## Results for crystals of space group P3m1: formation energy and density

Here you find 9 crystals of space group P3m1. For each of them, the formation energy and density were calculated with PBE+D3 in GPAW, and the table shows the results.

```
crystal     formation energy (eV/atom)  density (g/cm³)
AlGa2As3                         -0.40            4.629
CdIBr                            -0.93            5.364
MgZnTe2                          -0.63            4.667
InAgAu3                          -0.03           13.254
Al3SbP2                          -0.41            3.143
Ga3SbP2                          -0.28            4.617
In3SbP2                          -0.17            5.088
MgCd2Te3                         -0.57            5.144
Zn2HgTe2Se                       -0.36            6.474
```

Of all crystals in the table, InAgAu3 has the highest density (13.254 g/cm³), and Al3SbP2 has the lowest density (3.143 g/cm³). No clear connection between the formation energy and the density can be seen in this table. The series Al3SbP2 3.143 g/cm³, Ga3SbP2 4.617 g/cm³, In3SbP2 5.088 g/cm³ replaces one element by the next one down its group, and each replacement raises the density.